## The mean nearest-neighbour distance, net spin moment per atom and formation energy of crystals of space group P2/m, calculated

This table holds mean nearest-neighbour distance, net spin moment per atom and formation energy of 7 crystals of space group P2/m, all worked out by calculation in the unnamed plane-wave code with PBE.

```
crystal,mean nearest-neighbour distance (Å),net moment per atom (μB),formation energy (eV/atom)
Fe3NiPt,2.518,1.8,-0.0450
Fe3Co2Pt,2.483,2.1,-0.0687
Fe3NiAs8,2.355,0.1,-0.2582
NaFe2S4,2.370,0.4,-0.5489
Pt3RhO8,2.010,0.1,-0.5500
NaCr2S4,2.454,0.7,-0.8036
Hf2TiVN4,2.183,0.0,-1.4797
```

The tendency is for the net spin moment per atom to be larger in crystals whose mean nearest-neighbour distance is larger. Fe3NiPt goes against this. Its mean nearest-neighbour distance is larger than that of Fe3Co2Pt (2.518 Å against 2.483 Å), yet its net spin moment per atom is smaller (1.8 μB against 2.1 μB). The 3 crystals that contain platinum have a mean net spin moment per atom of 1.3 μB. The others average 0.3 μB. The smallest net spin moment per atom is that of Hf2TiVN4, 0.0 μB. The largest is that of Fe3Co2Pt, 2.1 μB.